**Calculated formation energy, net spin moment per atom and degree of spin polarisation near the Fermi level for crystals that contain lanthanum**

Below are calculated values of the formation energy, net spin moment per atom and degree of spin polarisation near the Fermi level for 9 crystals that contain lanthanum. The method throughout was PBE, run in SIESTA 5.4.2. The column of mean atomic mass comes from the chemical formula, not from the calculations.

```
crystal                     formation energy (eV/atom)  net moment per atom (μB)  mean atomic mass (u)  degree of spin polarisation (%)
La2CoNiSe6 (R-3)                                -1.014                       0.1                 86.93                            34.25
LaFeTe3 (cubic perovskite)                      -0.406                       0.6                115.51                            64.00
La2CoNiS6 (R-3)                                 -1.278                       0.1                 58.78                            25.08
LaFeS3 (cubic perovskite)                       -1.235                       0.6                 58.19                            68.61
LaMnCo (Imma)                                    0.091                       1.1                 84.26                            16.07
La2AlRuO6 (I4/m)                                -2.741                       0.1                 50.19                            91.62
LaFePtGe2 (I-4m2)                               -0.639                       0.5                107.02                            50.17
LaMnSi2 (Cmcm)                                  -0.603                       0.5                 62.50                            18.38
LaRu2BiO6 (R3)                                  -1.535                       0.2                 64.60                            68.21
```

Degree of spin polarisation near the Fermi level runs from 16.07 % for LaMnCo up to 91.62 % for La2AlRuO6. Where the formation energy is higher, the degree of spin polarisation near the Fermi level is mostly lower, though not in every case.

LaFeTe3 goes against this: its formation energy is higher than that of La2CoNiS6 (-0.406 eV/atom against -1.278 eV/atom), yet its degree of spin polarisation near the Fermi level is higher (64.00 % against 25.08 %). Of the crystals listed, 3 contain cobalt. Their mean degree of spin polarisation near the Fermi level is 25.13 %, whilst the others come to 60.16 %. A caution: some of these crystals exist only on paper, and calculations like these cannot show whether they can be made.